For 10 crystals that contain calcium, we calculated the elastic constant C13, bulk modulus, minimum optical phonon frequency and elastic constant C33 using MACE-MPA-0 as implemented in MACE, and the results are collected here.

| crystal | C13 (GPa) | bulk modulus (GPa) | min. optical phonon at Γ (cm⁻¹) | C33 (GPa) |
|---|---|---|---|---|
| Ca4As2Se (P-6m2) | 18.0 | 36 | 59.1 | 79.4 |
| Ca2Zn3O5 (R3m) | 62.4 | 94 | 24.1 | 160.8 |
| CaNiCuP2 (I-4m2) | 57.1 | 88 | 81.9 | 131.4 |
| CaSnSO2 (P4/mmm) | 31.1 | 77 | -270.5 | 63.1 |
| CaNiO2 (R-3m) | 71.3 | 146 | 168.2 | 282.5 |
| CaMgHf2P4 (P4/mmm) | 35.6 | 95 | 45.5 | 227.0 |
| CaCuO2 (P4/mmm) | 37.5 | 126 | 104.7 | 198.5 |
| CaZn5O6 (P3m1) | 82.0 | 112 | 29.5 | 176.3 |
| CaZn2O3 (I-4m2) | 86.7 | 96 | 111.4 | 93.2 |
| Rb2Ca2SbAs (P4mm) | 16.3 | 22 | 49.4 | 32.3 |

The bulk modulus ranges from 22 GPa for Rb2Ca2SbAs to 146 GPa for CaNiO2. As a general tendency, the elastic constant C33 is higher in crystals whose bulk modulus is higher. The trend does not hold for CaZn5O6 and CaMgHf2P4. Although CaZn5O6 has the higher bulk modulus (112 GPa versus 95 GPa), its elastic constant C33 of 176.3 GPa is lower than the 227.0 GPa of CaMgHf2P4. CaZn2O3 and Ca2Zn3O5 do not follow the tendency either, since CaZn2O3 has the higher bulk modulus (96 GPa vs. 94 GPa) while its elastic constant C33 is lower than that of Ca2Zn3O5 (93.2 GPa vs. 160.8 GPa). On average, the bulk modulus is 108 GPa for the 6 crystals that contain oxygen and 60 GPa for the others. With almost equal bulk moduli of 95 GPa and 96 GPa, CaMgHf2P4 and CaZn2O3 still differ clearly in elastic constant C33: 227.0 GPa against 93.2 GPa. In the phonon table, negative frequencies denote imaginary modes, which indicate that the structure is not stable in this form.